## Computed density of states near the Fermi level, distance to the site's neighbours and change in volume per atom for point defects in crystals that contain niobium

For 15 point defects in crystals that contain niobium I computed the density of states near the Fermi level, distance to the site's neighbours and change in volume per atom with PBEsol. The calculations were carried out in VASP 6.6.1, and the table summarizes the results.

| crystal | crystal structure | defect | DOS within 0.4 eV of the Fermi level (states/eV per atom) | mean distance to neighbours (Å) | change in volume (%) |
|---|---|---|---|---|---|
| Ta2NbN3 | P-62m | Sb-doped, cell of 36 atoms | 0.1 | 2.307 | 2.22 |
| TaNb4N5 | Cm | 10% O | 0.2 | 2.234 | 0.19 |
| TaNbN2 | P-6m2 | 25% V | 0.2 | 2.147 | -2.28 |
| Zr3NbC4 | R-3m | Sn-doped, cell of 32 atoms | 0.2 | 2.326 | 1.24 |
| HfNb5N6 | P-6m2 | 5.56% C | 0.2 | 2.197 | 0.30 |
| ZrNb5CN5 | P3m1 | 5% O | 0.3 | 2.268 | 0.05 |
| HfNb3C4 | R-3m | Mo-doped, cell of 32 atoms | 0.3 | 2.220 | -0.50 |
| Ta3NbC3 | R3m | 8.33% Sn | 0.3 | 2.314 | 1.36 |
| HfNbO4 | P-4m2 | Y-doped, cell of 24 atoms | 0.4 | 2.238 | 2.31 |
| TaNbVC3 | P3m1 | Mo-doped, cell of 24 atoms | 0.4 | 2.164 | 1.20 |
| NbO | Pm-3m | Bi-doped, cell of 24 atoms | 0.4 | 2.296 | 3.78 |
| NbCrN | P4/nmm | Sb-doped, cell of 24 atoms | 0.5 | 2.353 | 2.27 |
| ScNbSi4 | I4/mmm | W-doped, cell of 24 atoms | 0.5 | 2.628 | -0.90 |
| Nb3In | Pm-3n | Cd-doped, cell of 32 atoms | 1.3 | 2.938 | -0.17 |
| TiTa2NbCo8 | P3m1 | 4.17% Al | 1.4 | 2.382 | 0.80 |

- The change in volume per atom ranges from -2.28 % for TaNbN2 with 25% V to 3.78 % for Bi-doped NbO.
- The changes in volume per atom and distances to the site's neighbours in the table do not vary together in any evident manner.
- Although the distance to the site's neighbours is almost equal for Mo-doped HfNb3C4 (2.220 Å) and Y-doped HfNbO4 (2.238 Å), the change in volume per atom is -0.50 % for the former and 2.31 % for the latter.